## Point defects in crystals that contain sulfur: calculated gap between filled and empty levels, defect formation energy and maximum shift of a host atom

Listed below are 8 point defects in crystals that contain sulfur with their gap between filled and empty levels, defect formation energy and maximum shift of a host atom, all calculated with r2SCAN using VASP 6.6.1.

```json
[
  {"crystal": "Y2ZnS4", "crystal structure": "spinel", "defect": "Y-on-Zn antisite, cell of 28 atoms", "gap between filled and empty levels (eV)": 0.000, "defect formation energy (eV)": -2.49, "max. shift of a host atom (Å)": 0.17},
  {"crystal": "Zn5CdSe3S3", "crystal structure": "P3m1", "defect": "S-on-Se antisite (next to 3 Cd and 1 Zn), cell of 36 atoms", "gap between filled and empty levels (eV)": 1.577, "defect formation energy (eV)": -0.34, "max. shift of a host atom (Å)": 0.10},
  {"crystal": "Zn2SeS", "crystal structure": "P-4m2", "defect": "Se-on-S antisite, cell of 32 atoms", "gap between filled and empty levels (eV)": 2.176, "defect formation energy (eV)": 0.27, "max. shift of a host atom (Å)": 0.09},
  {"crystal": "HgPbS2", "crystal structure": "R3m", "defect": "Hg-on-Pb antisite, cell of 28 atoms", "gap between filled and empty levels (eV)": 1.145, "defect formation energy (eV)": 0.96, "max. shift of a host atom (Å)": 0.38},
  {"crystal": "InAgS2", "crystal structure": "I-42d", "defect": "Ag vacancy, cell of 31 atoms", "gap between filled and empty levels (eV)": 0.000, "defect formation energy (eV)": 1.32, "max. shift of a host atom (Å)": 0.13},
  {"crystal": "NaYS2", "crystal structure": "R-3m", "defect": "Na interstitial, cell of 29 atoms", "gap between filled and empty levels (eV)": 0.000, "defect formation energy (eV)": 1.48, "max. shift of a host atom (Å)": 0.41},
  {"crystal": "NaHS", "crystal structure": "P2_1/m", "defect": "H vacancy, cell of 35 atoms", "gap between filled and empty levels (eV)": 0.696, "defect formation energy (eV)": 1.52, "max. shift of a host atom (Å)": 0.09},
  {"crystal": "HfTiS4", "crystal structure": "Pc", "defect": "Ti vacancy, cell of 23 atoms", "gap between filled and empty levels (eV)": 0.000, "defect formation energy (eV)": 6.79, "max. shift of a host atom (Å)": 0.87}
]
```

For the 3 crystals that contain zinc, the mean maximum shift of a host atom is 0.12 Å, against 0.38 Å for the rest. Most crystals with a larger gap between filled and empty levels show a smaller maximum shift of a host atom. An exception appears when the Hg-on-Pb antisite in HgPbS2 is compared with the Ag vacancy in InAgS2. With a gap between filled and empty levels of 1.145 eV against 0.000 eV, the Hg-on-Pb antisite in HgPbS2 has the larger gap between filled and empty levels, while its maximum shift of a host atom (0.38 Å) is larger than that of the Ag vacancy in InAgS2 (0.13 Å).